Elemental crystals: basal-plane phonon-limited resistivity at 300 K, elastic constant C13 and electron–phonon coupling constant

The basal-plane phonon-limited resistivity at 300 K, elastic constant C13 and electron–phonon coupling constant given here for 8 elemental crystals come from r2SCAN calculations in the unnamed code.

\begin{tabular}{lrrrr}
\hline
crystal & structure & basal-plane phonon-limited resistivity at 300 K (μΩ cm) & C13 (GPa) & electron–phonon coupling λ \\
\hline
Sc & hcp & 85 & 29 & 0.634 \\
Lu & hcp & 73 & 20 & 0.659 \\
Ti & P6/mmm & 58 & 52 & 0.369 \\
Zr & hcp & 45 & 63 & 0.534 \\
Hf & P6/mmm & 35 & 46 & 0.374 \\
Os & hcp & 9 & 234 & 0.438 \\
Ru & hcp & 7 & 187 & 0.480 \\
Au & P6\_3/mmc & 3 & 128 & 0.232 \\
\hline
\end{tabular}

A higher basal-plane phonon-limited resistivity at 300 K tends to go with a lower elastic constant C13. Os and Au run against the tendency. Os has the higher basal-plane phonon-limited resistivity at 300 K, 9 μΩ cm against 3 μΩ cm, yet the higher elastic constant C13, 234 GPa against 128 GPa. The highest elastic constant C13 belongs to Os (234 GPa), the lowest elastic constant C13 to Lu (20 GPa).